Crystals of space group I4/mmm: density, elastic constant C12 and elastic constant C11

For this part of the report, 7 crystals of space group I4/mmm were calculated with PET-OMat-S in UPET, and their density, elastic constant C12 and elastic constant C11 are given in the table.

| crystal | density (g/cm³) | C12 (GPa) | C11 (GPa) |
|---|---|---|---|
| FeNi2 | 8.70 | 39.8 | 315.9 |
| YAl8Co4 | 4.84 | 66.8 | 272.6 |
| Ta8Cr | 15.74 | 155.5 | 253.7 |
| Ni2Ir3Si10 | 7.35 | 112.2 | 219.0 |
| Fe2Pd3 | 9.90 | 183.1 | 144.2 |
| Cu4Ag3 | 9.53 | 89.2 | 135.2 |
| LaMg2Zn2 | 4.56 | 57.2 | 48.7 |

I found that a higher elastic constant C12 usually went together with a higher density. This did not hold for YAl8Co4 and FeNi2. The elastic constant C12 of YAl8Co4 was higher, 66.8 GPa against 39.8 GPa, yet its density was lower, 4.84 g/cm³ against 8.70 g/cm³. Ta8Cr came out with the highest density, 15.74 g/cm³, and LaMg2Zn2 with the lowest density, 4.56 g/cm³.